We calculate the band gaps of 9 crystals that contain titanium with WC in GPAW 26.7.0 and collect the values in the table below. The calculations start from structures already relaxed with HSE06. Unlike the other columns, the mean atomic mass follows directly from the formula.

| crystal | mean atomic mass (u) | band gap (eV) |
|---|---|---|
| BaTiO3 (R3m) | 46.6 | 2.508 |
| Ba2ZrTiO6 (P4mm) | 51.0 | 2.383 |
| CdTiO3 (I4/mcm) | 41.7 | 1.720 |
| Zr2HfTiO8 (Cmm2) | 44.7 | 2.646 |
| Zr3TiO8 (I-42m) | 37.5 | 3.477 |
| Zr2TiSiO8 (Cmm2) | 32.2 | 2.239 |
| TiSiO4 (P2_1) | 23.3 | 3.544 |
| TiZnO3 (I4/mcm) | 32.2 | 1.574 |
| CaTiO3 (I4/mcm) | 27.2 | 2.314 |

TiZnO3 shows the smallest band gap, 1.574 eV, and TiSiO4 the largest, 3.544 eV. Sorting by the band gap leaves the mean atomic mass without any clear pattern. The band gap barely separates Zr3TiO8 (3.477 eV) from TiSiO4 (3.544 eV), while the mean atomic mass does: 37.5 u against 23.3 u.